## Comparison of crystals of space group Pm by mean nearest-neighbour distance, formation energy and density

Runs with PBE+D3(BJ) in the unnamed code give the mean nearest-neighbour distance, formation energy and density of 15 crystals of space group Pm shown below. The formula alone fixes the mean atomic mass, so no calculation enters that column.

```
crystal      mean atomic mass (u)  mean nearest-neighbour distance (Å)  formation energy (eV/atom)  density (g/cm³)
CrMoSe6                      77.7                                2.228                        0.05             4.87
W2Mo2Te7Se                  127.6                                2.690                       −0.21             8.80
CrMoS6                       42.5                                2.087                       −0.23             2.87
Bi4Te3Se3                   145.6                                2.891                       −0.27             7.91
Pt4Se3S5                     98.1                                2.424                       −0.43             8.91
NbPt3Se7S                   105.3                                2.494                       −0.44             8.57
PtSnSe2S2                    89.3                                2.483                       −0.45             6.98
NbMo3Se8                     84.4                                2.548                       −0.61             6.99
NbSnSe2S2                    72.3                                2.530                       −0.66             5.21
Mo4Se7S                      80.7                                2.494                       −0.72             6.90
WMo3Se3S5                    72.4                                2.431                       −0.87             6.58
ZrHf2WSe3S5                  85.8                                2.526                       −1.15             6.69
Hf2TeSe2S                   112.4                                2.635                       −1.28             7.40
LaY3Ge2I4                   105.8                                3.004                       −1.45             5.34
CrMoO6                       30.5                                1.667                       −1.76             3.39
```

As a rule, where the mean atomic mass is higher, the mean nearest-neighbour distance is larger too. Exceptions exist, among them Pt4Se3S5 and NbSnSe2S2. The mean atomic mass of Pt4Se3S5 is higher (98.1 u versus 72.3 u), while its mean nearest-neighbour distance is smaller (2.424 Å versus 2.530 Å). Of all entries, LaY3Ge2I4 has the largest mean nearest-neighbour distance, 3.004 Å, and CrMoO6 the smallest, 1.667 Å.